We report the distance to the site's neighbours, change in volume per atom and density of states near the Fermi level of 10 point defects in crystals that contain tin. The values were obtained from PBE+D3(BJ) calculations in VASP.

```
crystal    crystal structure                                                                 defect  mean distance to neighbours (Å)  change in volume (%)  DOS within 0.4 eV of the Fermi level (states/eV per atom)
TiSnSe2S2               P3m1                                             Ga-doped, cell of 24 atoms                           2.4754                 −4.15                                                        0.3
Ge4Sn                   Imm2                                                               6.25% As                           2.5381                  1.31                                                        0.1
TaSn2Se6               P-3m1                                             Bi-doped, cell of 36 atoms                           2.8131                  0.84                                                        0.3
PtSnSe4                P-3m1                                              I-doped, cell of 24 atoms                           3.0423                  4.49                                                        0.3
Pt2SnSe6               P-3m1                                             Sb-doped, cell of 36 atoms                           2.6423                  0.42                                                        0.3
SnO                   P4/nmm                                                               6.25% In                           2.3418                 −1.28                                                        0.1
TiSnTe2S2               P3m1                                             Bi-doped, cell of 24 atoms                           2.6773                  1.55                                                        0.5
ReSnSeS3                P3m1                                              W-doped, cell of 24 atoms                           2.4534                 −1.41                                                        0.5
NbSnS4                 P-3m1                                                                 25% Sb                           2.9278                  7.84                                                        0.4
Sn2TeSeS2               P3m1  Sb-doped, −0.75% biaxial strain in the (0001) plane, cell of 24 atoms                           2.8630                  2.39                                                        0.3
```

A larger distance to the site's neighbours generally goes with a larger change in volume per atom, although not in every case. The tendency does not hold for Ga-doped TiSnSe2S2 and SnO with 6.25% In. Although Ga-doped TiSnSe2S2 has a larger distance to the site's neighbours, 2.4754 Å compared with 2.3418 Å, its change in volume per atom of −4.15 % is smaller than the −1.28 % of SnO with 6.25% In. Of all crystals listed, NbSnS4 with 25% Sb has the largest change in volume per atom (7.84 %), while Ga-doped TiSnSe2S2 has the smallest change in volume per atom (−4.15 %).